This table covers 17 crystals that contain silicon. Their Young's modulus, Poisson's ratio and formation energy were obtained from calculations with PET-MAD-S 1.6 in UPET.

| crystal | structure | Young's modulus (GPa) | Poisson's ratio | formation energy (eV/atom) |
|---|---|---|---|---|
| Si2GeSnC2 | I-4m2 | 208 | 0.23 | 0.405 |
| SiSn | rock salt | 60 | 0.33 | 0.465 |
| Y6Tl2SiC | Fm-3m | 108 | 0.24 | −0.491 |
| Ti3VSi4 | Pm | 248 | 0.22 | −0.707 |
| ZrHf3Si2N2 | Pm | 218 | 0.25 | −1.186 |
| Si9Ge5 | Cm | 125 | 0.24 | 0.002 |
| Si7Ge3Sn3C | Cm | 116 | 0.24 | 0.196 |
| Ti2SiC | R-3m | 253 | 0.21 | −0.831 |
| ZrTaSi2Ge2 | C2 | 234 | 0.21 | −0.410 |
| Si5C7 | Pm | 444 | 0.17 | 0.485 |
| Ta2Si3Ge | Amm2 | 307 | 0.16 | −0.287 |
| Ru4Si3Ge | R3 | 182 | 0.31 | −0.548 |
| TiWSiGe | Pmm2 | 169 | 0.31 | −0.165 |
| ZrHfSi2C4 | Cm | 162 | 0.35 | −0.193 |
| TaSiC2 | P-4m2 | 226 | 0.32 | −0.007 |
| TiNbSi2Ge2 | F222 | 255 | 0.19 | −0.439 |
| TiNbSi4 | Amm2 | 231 | 0.23 | −0.508 |

Si5C7 shows the highest Young's modulus in the table (444 GPa), while SiSn shows the lowest Young's modulus (60 GPa). As the Poisson's ratio increases, the Young's modulus tends to decrease. TaSiC2 has a higher Poisson's ratio than Y6Tl2SiC (0.32 against 0.24), yet its Young's modulus is higher, at 226 GPa against 108 GPa. A mean Young's modulus of 128 GPa applies to the 3 crystals that contain tin, while the rest average 226 GPa.